### Elastic constant C13, elastic constant C33 and mean nearest-neighbour distance of crystals that contain cadmium

Below are the elastic constant C13, elastic constant C33 and mean nearest-neighbour distance of 19 crystals that contain cadmium. None of these numbers are measured. They come from PET-OMat-S calculations done in UPET 0.3.1. Keep in mind that the average atomic mass is simply worked out from the formula and involves no calculation of the crystal.

```
crystal             mean atomic mass (u)  C13 (GPa)  C33 (GPa)  mean nearest-neighbour distance (Å)
Mg7Cd (P-6m2)                         35      20.68       59.4                                 3.15
CdMoSnO6 (P312)                       47      58.72      108.2                                 2.01
BeCd3O4 (I-42m)                       51     100.54      132.8                                 1.89
MgCd2CuS4 (P3m1)                      55      41.26       90.3                                 2.44
Be2Cd5S7 (R3m)                        57      41.99      125.2                                 2.37
MgCd2SeS2 (P3m1)                      65      33.37       84.4                                 2.56
Zn4CdSe3S2 (I-4m2)                    67      46.87       80.4                                 2.44
Zn3Cd3TeS5 (P3m1)                     68      35.73      105.5                                 2.45
CdSnPN (P3m1)                         69      56.08      127.6                                 2.34
Zn3Cd2Te2S3 (R3m)                     77      32.18       95.7                                 2.52
ZnCdIN (R3m)                          80      12.91       36.0                                 2.48
GaCd4Ni5 (P4/m)                       81      97.32      152.4                                 2.57
Zn3Cd5Se7S (R3m)                      84      31.73       89.3                                 2.57
LiY3Cd2Pd2 (R-3m)                     89      43.28       48.5                                 2.89
AlCd7 (P4/mmm)                       102      32.01       59.0                                 3.11
LiCdBi (P4/nmm)                      109      20.86       50.0                                 3.04
ZnCd2Te3 (I-4m2)                     112      30.61       49.9                                 2.78
Cd7Te5Se2 (R3m)                      113      23.56       63.9                                 2.79
CdPbSe2 (P4/mmm)                     119      18.09      107.4                                 3.00
```

BeCd3O4 has the highest elastic constant C13, at 100.54 GPa, while ZnCdIN has the lowest, at 12.91 GPa. Crystals with a larger mean nearest-neighbour distance tend to have a lower elastic constant C13, though this is a tendency rather than a strict rule. The trend does not hold everywhere. LiY3Cd2Pd2 has a larger mean nearest-neighbour distance than ZnCdIN (2.89 Å vs. 2.48 Å), and still its elastic constant C13 (43.28 GPa) is higher than that of ZnCdIN (12.91 GPa). A similar mean nearest-neighbour distance does not mean a similar elastic constant C13. Zn3Cd2Te2S3 has 2.52 Å and GaCd4Ni5 has 2.57 Å, yet the elastic constants C13 are 32.18 GPa and 97.32 GPa.